## The formation energy, density and band gap of crystals that contain sulfur

For 9 crystals that contain sulfur, the formation energy, density and band gap were calculated with RPBE using VASP 6.6.1, and the results are gathered in the following table.

```
crystal    structure  formation energy (eV/atom)  density (g/cm³)  band gap (eV)
Al2SeS        Pmn2_1                       -0.70              2.6            1.7
Pb7Se3S4         R3m                       -0.51              7.3            0.7
Cs2TaBiS6      Fm-3m                       -0.55              4.7            0.0
VWCS             R3m                       -0.28              9.2            0.0
Cs2TaNbS6      Fm-3m                       -0.81              4.9            0.0
Sc2SO2        I4/mmm                       -2.71              3.5            1.8
HfWS8           P422                       -0.36              5.2            0.0
Cs2TaVS6       Fm-3m                       -0.66              4.8            0.0
Pb7Se3S4        R-3m                       -0.51              7.3            0.7
```

As a rough tendency, rather than a strict rule, the formation energy is higher for those crystals whose density is higher. The comparison between Cs2TaNbS6 and Cs2TaBiS6 does not fit this picture. The density of Cs2TaNbS6 is 4.9 g/cm³, higher than the 4.7 g/cm³ of Cs2TaBiS6, but the formation energy of Cs2TaNbS6 is lower, at -0.81 eV/atom compared with -0.55 eV/atom. Within this set, VWCS has the highest density, at 9.2 g/cm³, whereas Al2SeS has the lowest density, at 2.6 g/cm³.